### Crystals that contain vanadium: computed density and mean nearest-neighbour distance

For 14 crystals that contain vanadium we compute the density and mean nearest-neighbour distance with PET-MAD-S 1.6 in UPET 0.3.1. The table gives the values. Unlike the other columns, the mean atomic mass results from the formula alone.

| crystal | mean atomic mass (u) | density (g/cm³) | mean nearest-neighbour distance (Å) |
|---|---|---|---|
| BaV2Cu3H2O10 (C2/m) | 32.88 | 4.682 | 1.6273 |
| V2GaInO8 (P2) | 34.53 | 5.550 | 1.8178 |
| VCrH (Cm) | 34.65 | 6.462 | 1.7617 |
| V2SiP2S2 (P-6m2) | 36.58 | 3.697 | 2.3350 |
| V2N (CdI2 type) | 38.63 | 6.249 | 1.9965 |
| VS (Pnma) | 41.50 | 5.044 | 2.3096 |
| VMoN2 (P-3m1) | 43.73 | 7.765 | 2.0927 |
| V3WC4 (Pm-3m) | 48.09 | 8.482 | 2.1116 |
| V3WC4 (P-3m1) | 48.09 | 8.384 | 2.1178 |
| ScV2IN2 (P-6m2) | 50.29 | 5.941 | 2.1461 |
| V2Ga5 (P4/mbm) | 64.36 | 7.165 | 2.6033 |
| VCoSe4 (Cmmm) | 70.96 | 6.165 | 2.3762 |
| V2Se5 (I4/mmm) | 70.96 | 3.462 | 2.3241 |
| Ta3V (Cmmm) | 148.45 | 14.465 | 2.7223 |

The mean atomic mass and the mean nearest-neighbour distance tend to move together: where the mean atomic mass is higher, the mean nearest-neighbour distance is usually larger too. A case that does not fit is the comparison of V3WC4 (Pm-3m) (mean atomic mass 48.09 u, mean nearest-neighbour distance 2.1116 Å) with V2SiP2S2 (mean atomic mass 36.58 u, mean nearest-neighbour distance 2.3350 Å), where the higher mean atomic mass is accompanied by a smaller mean nearest-neighbour distance. The mean nearest-neighbour distance spans from 1.6273 Å for BaV2Cu3H2O10 to 2.7223 Å for Ta3V. The protocol does not test whether every crystal here can be made. Some are known only from calculations.